Results for point defects in crystals that contain bromine: maximum gap near the Fermi level and substitution energy

The maximum gap near the Fermi level and substitution energy in this table rest on calculations with PBEsol in Quantum ESPRESSO and cover 9 point defects in crystals that contain bromine.

```
crystal   crystal structure                      defect  max. gap near the Fermi level (eV)  substitution energy (eV)
BaSrBrN                 R3m   C-doped, cell of 28 atoms                                 0.6                       3.8
RbBr              rock salt   O-doped, cell of 32 atoms                                 3.3                       3.2
Cs2PdBr4             P4/mmm  Se-doped, cell of 28 atoms                                 0.7                       2.1
Mg3Br4F2             I4/mmm   I-doped, cell of 36 atoms                                 3.0                       0.7
KBrO3                   R3m  Na-doped, cell of 35 atoms                                 3.5                       0.6
Ag2BrCl                P3m1  Zn-doped, cell of 36 atoms                                 0.9                       0.1
CsGeBr3                 R3m  In-doped, cell of 35 atoms                                 0.4                      -0.1
KBr               CsCl type  Cl-doped, cell of 32 atoms                                 4.0                      -0.2
AgBr              rock salt  Mg-doped, cell of 32 atoms                                 0.5                      -1.6
```

Of all entries, Cl-doped KBr has the largest maximum gap near the Fermi level (4.0 eV) and In-doped CsGeBr3 the smallest maximum gap near the Fermi level (0.4 eV). No clear pattern connects the substitution energies in this table with the maximum gaps near the Fermi level. All defects carry no charge. Their energies assume that atoms are exchanged with the pure elements.